Ionisation energy and effective hole mass of sheets that contain zirconium

Calculated ionisation energy and effective hole mass for 13 sheets that contain zirconium follow. Method: PBE+D3(BJ), program: GPAW.

\begin{tabular}{lrrr}
\hline
crystal & form & ionisation energy (eV) & hole mass (mₑ) \\
\hline
ZrHfSe4 & single layer & 5.488 & 0.2 \\
Zr2Se3S & 2 layers & 5.635 & 0.2 \\
ZrHf2Se4S2 & single layer & 5.633 & 0.2 \\
ZrHf3Se3S5 & single layer & 5.843 & 0.2 \\
ZrHf3Se4S4 & 2 layers & 5.709 & 0.2 \\
ZrHf2Ti2S10 & single layer & 6.119 & 0.2 \\
ZrSeS & 5 layers & 5.706 & 0.2 \\
Zr3Se2S4 & 2 layers & 6.032 & 0.2 \\
ZrHf2TiS8 & 2 layers & 6.176 & 0.2 \\
ZrS2 & 3 layers & 6.366 & 0.3 \\
ZrTiN2Cl2 & single layer & 6.717 & 0.3 \\
ZrSn2S6 & single layer & 6.606 & 0.3 \\
Zr2PtSnS8 & 2 layers & 6.388 & 1.5 \\
\hline
\end{tabular}

Ionisation energy ranges from 5.488 eV for ZrHfSe4 to 6.717 eV for ZrTiN2Cl2. As a rule, the effective hole mass is larger in crystals whose ionisation energy is higher. The tendency does not hold for ZrTiN2Cl2 and Zr2PtSnS8. Despite a higher ionisation energy (6.717 eV against 6.388 eV), ZrTiN2Cl2 has a smaller effective hole mass, 0.3 mₑ against 1.5 mₑ. The 7 crystals that contain selenium have a mean ionisation energy of 5.721 eV. The others average 6.395 eV. ZrS2 and Zr2PtSnS8 have nearly the same ionisation energy (6.366 eV, 6.388 eV) but clearly different effective hole mass (0.3 mₑ, 1.5 mₑ).